Surface energy and work function in a set of films with (010) faces that contain tin

Using GPAW 26.7.0 with PBEsol, we calculated the surface energy and work function for 8 films with (010) faces that contain tin. The table shows what came out.

<table>
<tr><th>crystal</th><th>crystal structure</th><th>film</th><th>surface energy (J/m²)</th><th>work function (eV)</th></tr>
<tr><td>CaSn(010)</td><td>Cmcm</td><td>17.2 Å</td><td>0.5</td><td>2.6</td></tr>
<tr><td>SnPb2TeSe2(010)</td><td>Immm</td><td>6.5 Å</td><td>0.5</td><td>3.7</td></tr>
<tr><td>SrCaSn(010)</td><td>Pnma</td><td>7.7 Å</td><td>0.8</td><td>3.4</td></tr>
<tr><td>Ag2PdSn(010)</td><td>P2_1/m</td><td>4.7 Å</td><td>0.9</td><td>4.5</td></tr>
<tr><td>CuPtSn2(010)</td><td>Pnnm</td><td>3.5 Å</td><td>1.0</td><td>4.4</td></tr>
<tr><td>Si4Ge6SnPb(010)</td><td>Cm</td><td>6.1 Å</td><td>1.0</td><td>4.8</td></tr>
<tr><td>CuPdSn2(010)</td><td>Pnnm</td><td>14.1 Å</td><td>1.1</td><td>4.3</td></tr>
<tr><td>PdSn(010)</td><td>Pnma</td><td>3.9 Å</td><td>1.1</td><td>4.6</td></tr>
</table>

- Si4Ge6SnPb(010) has the largest work function here, 4.8 eV, while CaSn(010) has the smallest work function, 2.6 eV.
- The work function and the surface energy mostly rise together here.
- Ag2PdSn(010) and CuPdSn2(010) go against this. Although Ag2PdSn(010) has the larger work function of the two, 4.5 eV against 4.3 eV, its surface energy is lower, 0.9 J/m² against 1.1 J/m².
- Taking only the 3 crystals that contain palladium, we get a mean work function of 4.5 eV. The other crystals give 3.8 eV.